In the table below are the mean nearest-neighbour distance and work function of 10 films with (100) faces. These values were not taken from elsewhere but calculated by us with PBEsol in Quantum ESPRESSO 7.5.

| crystal | crystal structure | film | mean nearest-neighbour distance (Å) | work function (eV) |
|---|---|---|---|---|
| IrO2(100) | – | 9 Å, O at the surface | 1.95 | 6.3 |
| CoNiSi4(100) | C2/m | 6.2 Å | 2.27 | 5.1 |
| MnCuAs(100) | P4/nmm | 5.3 Å | 2.43 | 4.5 |
| NbGeSb(100) | P4/nmm | 5.5 Å | 2.72 | 4.4 |
| TiNiSi2(100) | Pmn2_1 | 9.5 Å | 2.38 | 4.4 |
| HfTi2(100) | C2/m | 9.7 Å | 2.74 | 4.3 |
| Mn2Sb(100) | P4/nmm | 9.7 Å | 2.59 | 4.3 |
| Mn2CrSe3(100) | Immm | 7.4 Å | 2.53 | 4.2 |
| AlCu(100) | C2/m | 15.7 Å | 2.44 | 4.1 |
| Li4Mg(100) | C2/m | 13.7 Å | 2.88 | 3.1 |

Of all the entries, Li4Mg(100) shows the largest mean nearest-neighbour distance, namely 2.88 Å, and IrO2(100) the smallest, namely 1.95 Å. The table suggests that a larger work function goes, more often than not, with a smaller mean nearest-neighbour distance. Against this trend, NbGeSb(100) combines a larger work function than AlCu(100) (4.4 eV versus 4.1 eV) with a mean nearest-neighbour distance that is larger (2.72 Å versus 2.44 Å).